The calculations used r2SCAN in VASP and cover 13 crystals of space group P3m1. For each, the table gives the effective hole mass, elastic constant C44, formation energy and longitudinal speed of sound.

| crystal | hole mass (mₑ) | C44 (GPa) | formation energy (eV/atom) | longitudinal speed of sound (km/s) |
|---|---|---|---|---|
| KMgBiH6 | 1.11 | 6.61 | 0.092 | 2.443 |
| Si3Ge | 0.21 | 52.19 | 0.017 | 7.546 |
| GaBP2 | 0.32 | 67.97 | -0.215 | 7.711 |
| InAlSb2 | 0.14 | 21.69 | -0.227 | 4.136 |
| GaAlSb2 | 0.12 | 26.50 | -0.230 | 4.512 |
| AlIn3N4 | 0.25 | 55.41 | -0.420 | 6.211 |
| AlInAsP | 0.24 | 30.94 | -0.495 | 5.359 |
| AlInP2 | 0.34 | 33.77 | -0.521 | 6.020 |
| Al2InAs3 | 0.22 | 33.73 | -0.527 | 5.225 |
| MgSnPbTe3 | 0.17 | 30.85 | -0.561 | 3.456 |
| ScAlGaN3 | 0.70 | 127.90 | -1.238 | 9.143 |
| Mg2SeS | 0.84 | 17.75 | -1.555 | 5.442 |
| MgZrN2 | 0.58 | 37.60 | -1.570 | 7.698 |

The longitudinal speed of sound is highest for ScAlGaN3 and lowest for KMgBiH6. On the whole, the elastic constant C44 and the longitudinal speed of sound rise together, with a higher elastic constant C44 mostly matching a higher longitudinal speed of sound. A departure from this pattern appears for MgSnPbTe3 and Mg2SeS. The elastic constant C44 is higher for MgSnPbTe3 (30.85 GPa) than for Mg2SeS (17.75 GPa), yet the longitudinal speed of sound is lower for MgSnPbTe3 (3.456 km/s) than for Mg2SeS (5.442 km/s). The comparison of AlIn3N4 with MgZrN2 also departs from the tendency. The elastic constant C44 is 55.41 GPa for AlIn3N4 and 37.60 GPa for MgZrN2, so it is higher for AlIn3N4. The longitudinal speed of sound of AlIn3N4, 6.211 km/s, is nonetheless lower than the 7.698 km/s obtained for MgZrN2. The mean longitudinal speed of sound is 7.684 km/s among the 3 crystals that contain nitrogen and 5.185 km/s among the others.